### Crystals of space group R-3m that contain oxygen, calculated band gaps

The following table contains calculated band gaps for 9 crystals of space group R-3m that contain oxygen. The calculations used r2SCAN as implemented in GPAW 26.7.0. The crystal structures were relaxed beforehand with PBEsol, a different method from the one used for these values. The column of mean atomic mass depends only on the formula of each crystal, not on the calculations.

| crystal | band gap (eV) | mean atomic mass (u) |
|---|---|---|
| AgBiO2 | 1.07 | 87.2 |
| RbTlO2 | 1.34 | 80.5 |
| CuAuO2 | 0.00 | 73.1 |
| KTlO2 | 1.34 | 68.9 |
| Ba3Nb2O8 | 5.28 | 55.8 |
| RbYO2 | 4.16 | 51.6 |
| ScAgO2 | 2.62 | 46.2 |
| Li2TaCo3O8 | 1.76 | 35.7 |
| MgZnO2 | 3.38 | 30.4 |

A larger band gap tends to accompany a lower mean atomic mass, though not in every case. Ba3Nb2O8 departs from this tendency: its band gap is larger than that of Li2TaCo3O8 (5.28 eV against 1.76 eV), yet its mean atomic mass is higher (55.8 u against 35.7 u). The band gap ranges from 0.00 eV for CuAuO2 to 5.28 eV for Ba3Nb2O8.